## Maximum shift of a host atom, outward shift of the neighbours and defect formation energy of point defects in crystals that contain rubidium

The table below lists the maximum shift of a host atom, outward shift of the neighbours and defect formation energy of 10 point defects in crystals that contain rubidium, all calculated with SevenNet-l3i5 in SevenNet 0.13.0.

| crystal | crystal structure | defect | max. shift of a host atom (Å) | mean outward shift of neighbours (Å) | defect formation energy (eV) |
|---|---|---|---|---|---|
| Rb2IrF6 | P-3m1 | F vacancy, cell of 26 atoms | 0.3 | -0.07 | 3.566 |
| RbZn4As3 | P4/mmm | Zn-on-As antisite (4-fold site), cell of 32 atoms | 0.1 | -0.04 | 1.321 |
| CsRbB2C14 | Imm2 | B vacancy, cell of 35 atoms | 0.1 | 0.01 | 6.139 |
| RbKBa6 | P-6m2 | Rb-on-Ba antisite (site 1 of 2), cell of 24 atoms | 0.2 | 0.04 | 0.143 |
| RbF | P6_3/mmc | F vacancy, cell of 31 atoms | 0.2 | 0.17 | 4.262 |
| RbKAl2F8 | Cmmm | F vacancy (site 1 of 3), cell of 23 atoms | 0.2 | 0.18 | 5.629 |
| ThRbCuS3 | Cmcm | Cu vacancy, cell of 35 atoms | 0.2 | 0.19 | 0.696 |
| RbMgF3 | cubic perovskite | Mg vacancy, cell of 34 atoms | 0.3 | 0.26 | 11.141 |
| RbVBr3 | P6_3/mmc | V vacancy, cell of 29 atoms | 0.5 | 0.35 | -0.272 |
| Rb2Sn2O3 | R-3m | Sn vacancy, cell of 27 atoms | 0.6 | 0.50 | 2.377 |

- A larger outward shift of the neighbours mostly comes with a larger maximum shift of a host atom in this table, though not in every case.
- Exceptions exist. For the Rb-on-Ba antisite in RbKBa6, the outward shift of the neighbours is 0.04 Å and the maximum shift of a host atom 0.2 Å, for the F vacancy in Rb2IrF6 they are -0.07 Å and 0.3 Å, so the outward shift of the neighbours of the Rb-on-Ba antisite in RbKBa6 is larger while its maximum shift of a host atom is smaller.
- For outward shift of the neighbours, the extremes are the Sn vacancy in Rb2Sn2O3 (0.50 Å), with the largest value, and the F vacancy in Rb2IrF6 (-0.07 Å), with the smallest value.

For the defects, charge is zero, and energies are for exchanging atoms with the pure elements.